### Debye temperature and mean nearest-neighbour distance of crystals of two elements

The table below lists the Debye temperature and mean nearest-neighbour distance of 12 crystals of two elements, all calculated with PET-OMat-S in UPET.

| crystal | structure | elastic Debye temperature (K) | mean nearest-neighbour distance (Å) |
|---|---|---|---|
| Sr3As2 | Immm | 167.0 | 3.1211 |
| NaCl | rock salt | 307.0 | 2.8474 |
| Mo3Te | Fm-3m | 207.2 | 2.7987 |
| RhW | Pmma | 390.6 | 2.7197 |
| Nb5As6 | P6_3/mcm | 307.6 | 2.6214 |
| Al2Ru | Cmcm | 515.5 | 2.5905 |
| ZnNi | P4/mmm | 387.0 | 2.5179 |
| Ni3Cu | Cu3Au type | 442.3 | 2.4937 |
| Fe3Co5 | Pmm2 | 587.4 | 2.4053 |
| Ag2O | CdI2 type | 241.2 | 2.3393 |
| Ti3N | P6_322 | 546.7 | 2.0753 |
| Co3O4 | Fd-3m | 562.4 | 1.9327 |

Fe3Co5 stands out with the highest Debye temperature, 587.4 K, whereas the lowest value, 167.0 K, is found for Sr3As2. The Debye temperature tends to run against the mean nearest-neighbour distance, being lower for most crystals whose mean nearest-neighbour distance is larger. A counterexample is RhW, whose mean nearest-neighbour distance (2.7197 Å) is larger than that of Ag2O (2.3393 Å) but whose Debye temperature (390.6 K) is higher than the value for Ag2O (241.2 K). Nb5As6 and Al2Ru differ little in mean nearest-neighbour distance, at 2.6214 Å and 2.5905 Å, but clearly in Debye temperature, at 307.6 K and 515.5 K.